# Crystals of space group Cmm2, with band gap, lattice parameter b and lattice parameter a

Below are 6 crystals of space group Cmm2, each with its band gap, lattice parameter b and lattice parameter a as calculated with r2SCAN+D3(BJ) in GPAW.

```json
[
  {"crystal": "Na3LiBr2Cl2", "band gap (eV)": 4.974, "b (Å)": 8.89, "a (Å)": 8.60},
  {"crystal": "MgCd3Se2S2", "band gap (eV)": 1.769, "b (Å)": 8.38, "a (Å)": 8.36},
  {"crystal": "ZnCd3Se2S2", "band gap (eV)": 1.390, "b (Å)": 8.30, "a (Å)": 8.24},
  {"crystal": "MgCdB4H16", "band gap (eV)": 5.108, "b (Å)": 8.30, "a (Å)": 8.19},
  {"crystal": "ZnCdB4H16", "band gap (eV)": 4.358, "b (Å)": 8.12, "a (Å)": 8.14},
  {"crystal": "AlGa3As2P2", "band gap (eV)": 1.625, "b (Å)": 7.85, "a (Å)": 7.85}
]
```

Crystals with a larger lattice parameter b mostly have a larger lattice parameter a too. The lattice parameter b ranges from 7.85 Å for AlGa3As2P2 up to 8.89 Å for Na3LiBr2Cl2.